# Computed band gaps for crystals that contain selenium

The table below lists the band gaps of 10 crystals that contain selenium, calculated with optB88-vdW in VASP. Prior to these calculations, the crystal structures were relaxed with r2SCAN. The column for the mean atomic mass is derived from the formula of each crystal rather than from the calculations.

```
crystal,structure,band gap (eV),mean atomic mass (u)
LaInSe3,Pnma,0.887,98.13
ZrHf2SnSe8,I-42m,0.502,99.89
ZnCu2PbSe4,I-4,0.000,89.44
GaCuSiSe4,Aem2,0.369,68.18
Ti5Se3S,Cm,0.000,56.48
LaLuSe3,Pnma,1.767,110.16
Mg2ZnSe2S,Cmc2_1,2.462,50.67
Ta3NbSe8,C2/m,0.000,105.63
GaCuSiSe4,I-4,1.432,68.18
Cu3AsSe2S2,Cmm2,0.000,60.95
```

There is no evident relation in this table between the band gap of a crystal and its mean atomic mass.